**Substitution energy, change in volume per atom and distance to the site's neighbours of chlorine-doped crystals**

The table lists substitution energy, change in volume per atom and distance to the site's neighbours for 17 chlorine-doped crystals, calculated with PBEsol in the unnamed code.

```
crystal	crystal structure	defect	substitution energy (eV)	change in volume (%)	mean distance to neighbours (Å)
GeO2	P4_2/mnm	Cl-doped, cell of 24 atoms	4.870	8.5	2.2837
Al2O3	R-3c	Cl-doped, cell of 40 atoms	9.194	5.6	2.2283
CdCu2SiS4	Pmn2_1	Cl-doped, cell of 32 atoms	1.649	3.1	2.8516
Sr2RuO4	I4/mmm	Cl-doped, cell of 35 atoms	1.473	3.0	2.3965
La2CuO4	I4/mmm	Cl-doped, cell of 35 atoms	1.537	2.6	2.6606
Cd3Hg3Te4Se2	Cm	Cl-doped, cell of 24 atoms	0.139	2.5	2.9943
KNaTa2O6	P4/mmm	Cl-doped, cell of 40 atoms	3.667	2.1	2.3939
GeNi2O4	spinel	Cl-doped, cell of 56 atoms	3.004	2.1	2.2612
Nb6AlSiC4	P-6m2	Cl-doped, cell of 48 atoms	2.825	2.0	2.4499
ZnGa2S4	I-4	Cl-doped, cell of 35 atoms	1.265	2.0	2.5069
MgPt5P	P4/mmm	Cl-doped, cell of 28 atoms	4.579	1.2	2.5006
TiNbS4	Cmmm	Cl-doped, cell of 24 atoms	-0.782	0.9	2.6869
MgCu2SiSe4	Pmn2_1	Cl-doped, cell of 32 atoms	0.677	0.9	2.5355
InAgSe2	R-3m	Cl-doped, cell of 52 atoms	-0.922	0.3	2.8823
TlAg2I3	Cmcm	Cl-doped, cell of 24 atoms	-0.177	-1.0	2.5284
Hf2TiVO8	Pm	Cl-doped, cell of 24 atoms	2.537	-1.2	2.4797
CdAs2	I4_122	Cl-doped, cell of 24 atoms	0.410	-1.8	3.0001
```

As a rule, though not without exceptions, the substitution energy is lower for crystals whose distance to the site's neighbours is larger. The tendency does not hold for Cl-doped CdCu2SiS4 and Cl-doped TlAg2I3. Although the distance to the site's neighbours of Cl-doped CdCu2SiS4 is larger (2.8516 Å compared with 2.5284 Å), its substitution energy of 1.649 eV is higher than the −0.177 eV of Cl-doped TlAg2I3. Of all the entries, Cl-doped CdAs2 reaches the largest distance to the site's neighbours and Cl-doped Al2O3 the smallest, with 3.0001 Å and 2.2283 Å respectively. Separating the table into crystals that contain cadmium and those that do not gives mean distances to the site's neighbours of 2.9487 Å for the 3 in the first group and 2.4853 Å for the rest. Cl-doped MgPt5P and Cl-doped TlAg2I3 have nearly the same distance to the site's neighbours (2.5006 Å and 2.5284 Å), yet their substitution energies differ clearly: 4.579 eV and −0.177 eV. Only neutral defects are considered, and their energies are defined for exchange of atoms with the pure elements.